**Crystals of space group Fm-3m: mean nearest-neighbour distance, density and band gap**

The following values of mean nearest-neighbour distance, density and band gap were calculated for 19 crystals of space group Fm-3m with PBE, using CP2K 2026.2. The column of mean atomic mass follows from composition alone.

| crystal | mean nearest-neighbour distance (Å) | mean atomic mass (u) | density (g/cm³) | band gap (eV) |
|---|---|---|---|---|
| NaLaZr2O6 | 2.2412 | 44 | 5.15 | 2.76 |
| K2InAuBr6 | 2.9958 | 87 | 4.26 | 0.00 |
| Cr6Cu2CN | 2.0565 | 47 | 7.00 | 0.00 |
| Ba2TaSnO6 | 2.2279 | 67 | 7.14 | 0.00 |
| Ba2HfTiSe6 | 2.7798 | 97 | 5.83 | 0.00 |
| Nb3In | 2.9099 | 98 | 8.61 | 0.00 |
| RbK2BiCl6 | 3.0470 | 59 | 2.45 | 3.84 |
| Ca2SnPbO6 | 2.2389 | 50 | 5.69 | 0.00 |
| Ba2ZrSnO6 | 2.2886 | 58 | 6.38 | 3.37 |
| Cs2AlCuBr6 | 2.8408 | 84 | 4.55 | 0.00 |
| WPb3S6 | 2.6410 | 100 | 6.28 | 0.00 |
| KLaTi2O6 | 2.1294 | 37 | 5.05 | 1.65 |
| CaLaTi2O6 | 2.1254 | 37 | 5.09 | 0.00 |
| BaWF6 | 2.0568 | 54 | 3.68 | 0.00 |
| Sr2ZnMoO6 | 2.1293 | 43 | 5.52 | 2.15 |
| Cs2AlCuI6 | 3.1064 | 112 | 4.81 | 0.00 |
| Ba2HfPbO6 | 2.2769 | 76 | 8.01 | 1.75 |
| K2WBr6 | 2.8020 | 82 | 4.19 | 0.00 |
| CsTlI3 | 3.4006 | 144 | 4.73 | 0.00 |

In most cases, a larger mean nearest-neighbour distance goes with a higher mean atomic mass. RbK2BiCl6 and WPb3S6 run against this tendency: RbK2BiCl6 has the larger mean nearest-neighbour distance (3.0470 Å against 2.6410 Å), yet its mean atomic mass is lower (59 u against 100 u). Likewise, KLaTi2O6 has a larger mean nearest-neighbour distance than Cr6Cu2CN (2.1294 Å and 2.0565 Å, respectively), while the mean atomic mass of KLaTi2O6 (37 u) is lower than that of Cr6Cu2CN (47 u). The mean nearest-neighbour distance ranges from 2.0565 Å for Cr6Cu2CN to 3.4006 Å for CsTlI3.